## Table of band gap, formation energy and maximum zone-centre phonon frequency without LO shift: crystals that contain oxygen

Using CP2K 2026.2 at the PBE level, I obtained the band gap, formation energy and maximum zone-centre phonon frequency without LO shift of 8 crystals that contain oxygen, as listed below.

| crystal | band gap (eV) | formation energy (eV/atom) | max. phonon at Γ, no LO shift (cm⁻¹) |
|---|---|---|---|
| ZnCuO2 (P4/mmm) | 0.000 | -0.84 | 424.02 |
| Sr2SnPbO6 (P4/mmm) | 0.000 | -1.78 | 663.21 |
| TaNbO4 (Cmmm) | 0.000 | -2.58 | 611.54 |
| ZrTeO4 (Cmmm) | 1.335 | -1.99 | 659.49 |
| RbAu3O2 (P-3m1) | 1.717 | -0.37 | 520.33 |
| KLaZrTiO6 (P2/m) | 2.059 | -3.06 | 772.32 |
| GaBi3O6 (R3) | 2.163 | -1.10 | 540.21 |
| ZrHf3O8 (C222) | 4.233 | -3.56 | 789.25 |

Crystals with a higher formation energy mostly have a lower maximum zone-centre phonon frequency without LO shift. I note an exception in Sr2SnPbO6 and TaNbO4: Sr2SnPbO6 has the higher formation energy (-1.78 eV/atom, against -2.58 eV/atom for TaNbO4), while its maximum zone-centre phonon frequency without LO shift of 663.21 cm⁻¹ is higher than the 611.54 cm⁻¹ of TaNbO4. I find the highest maximum zone-centre phonon frequency without LO shift for ZrHf3O8 (789.25 cm⁻¹) and the lowest for ZnCuO2 (424.02 cm⁻¹). Averaged over the 3 crystals that contain zirconium, the maximum zone-centre phonon frequency without LO shift is 740.35 cm⁻¹. The remaining crystals average 551.86 cm⁻¹.